This table covers 13 crystals of space group Pmmn. It shows the mean nearest-neighbour distance and formation energy of each. The values were computed with PBE, using GPAW.

| crystal | mean nearest-neighbour distance (Å) | formation energy (eV/atom) |
|---|---|---|
| Nb2O5 | 1.8483 | −2.7027 |
| CsNa2BO3 | 1.9106 | −1.9287 |
| Ta2O5 | 1.9267 | −2.8107 |
| RuB2 | 1.9372 | −0.2768 |
| NiSi | 2.3577 | −0.4468 |
| Zr2SiC | 2.3752 | −0.6981 |
| AlNi | 2.4695 | −0.4439 |
| TiNi2Ge | 2.5038 | −0.5070 |
| TiNbSiGe | 2.5841 | −0.4175 |
| ZrTiGe2 | 2.6726 | −0.5383 |
| ZnPbTeS | 2.6971 | −0.3365 |
| GePbTeS | 2.9100 | −0.2777 |
| Au3Bi | 2.9371 | −0.0107 |

- The largest mean nearest-neighbour distance belongs to Au3Bi, with 2.9371 Å. The smallest belongs to Nb2O5, with 1.8483 Å.
- Crystals with a larger mean nearest-neighbour distance mostly have a higher formation energy as well. This is a tendency, not a strict rule.
- ZrTiGe2 and RuB2 go against this tendency. ZrTiGe2 has the larger mean nearest-neighbour distance, 2.6726 Å against 1.9372 Å. Yet its formation energy is lower, −0.5383 eV/atom against −0.2768 eV/atom.